Here we look at 6 films that contain silicon. Their ionisation energy, electron affinity and band gap were calculated with PBEsol, using VASP 6.6.1, and are given in the table.

| crystal | crystal structure | film | ionisation energy (eV) | electron affinity (eV) | band gap (eV) |
|---|---|---|---|---|---|
| HfSiO4(100) | Pmn2_1 | 6.0 Å | 7.15 | 3.2 | 3.930 |
| SiO2(101) | rutile | 9.0 Å | 7.05 | 3.3 | 3.794 |
| Si2N2O(010) | – | 8 Å, N at the surface | 6.59 | 3.6 | 3.007 |
| Si5Ge(11-20) | P3m1 | 5.8 Å, H-capped | 4.78 | 3.4 | 1.385 |
| Si3Ge(010) | Pmn2_1 | 7.8 Å, H-capped | 4.71 | 3.6 | 1.083 |
| ZrSiC2(10-10) | P6_3mc | 14.3 Å | 3.24 | 3.0 | 0.243 |

For these crystals, the ranking by band gap matches the ranking by ionisation energy all the way through.